We calculated the volume per atom and density of 10 crystals with the wurtzite structure with PBE+D4, using VASP. The results are shown in the table below. Unlike the other columns, the mean atomic mass needs no calculation of this kind. We can work it out from the formula alone.

```json
[
  {"crystal": "CdSe", "mean atomic mass (u)": 95.7, "volume per atom (Å³)": 28.7, "density (g/cm³)": 5.5},
  {"crystal": "GaN", "mean atomic mass (u)": 41.9, "volume per atom (Å³)": 11.4, "density (g/cm³)": 6.1},
  {"crystal": "BN", "mean atomic mass (u)": 12.4, "volume per atom (Å³)": 5.9, "density (g/cm³)": 3.5},
  {"crystal": "SiC", "mean atomic mass (u)": 20.0, "volume per atom (Å³)": 10.3, "density (g/cm³)": 3.2},
  {"crystal": "CdS", "mean atomic mass (u)": 72.2, "volume per atom (Å³)": 25.2, "density (g/cm³)": 4.8},
  {"crystal": "SnCl", "mean atomic mass (u)": 77.1, "volume per atom (Å³)": 25.3, "density (g/cm³)": 5.1},
  {"crystal": "ZnS", "mean atomic mass (u)": 48.7, "volume per atom (Å³)": 19.5, "density (g/cm³)": 4.1},
  {"crystal": "AlN", "mean atomic mass (u)": 20.5, "volume per atom (Å³)": 10.4, "density (g/cm³)": 3.3},
  {"crystal": "InAs", "mean atomic mass (u)": 94.9, "volume per atom (Å³)": 28.6, "density (g/cm³)": 5.5},
  {"crystal": "PtP", "mean atomic mass (u)": 113.0, "volume per atom (Å³)": 18.5, "density (g/cm³)": 10.1}
]
```

The crystal with the largest volume per atom is CdSe (28.7 Å³), and the one with the smallest volume per atom is BN (5.9 Å³). There is a tendency in the table: where the mean atomic mass is higher, the volume per atom is usually larger as well. It is a tendency, not a strict law, so some crystals may not follow it. One exception is given by PtP and SnCl, with values of mean atomic mass of 113.0 u and 77.1 u and values of volume per atom of 18.5 Å³ and 25.3 Å³. Here the crystal with the higher mean atomic mass, PtP, has the smaller volume per atom. If we pick out the 3 crystals that contain nitrogen, their mean volume per atom comes to 9.2 Å³. The others have a mean volume per atom of 22.3 Å³.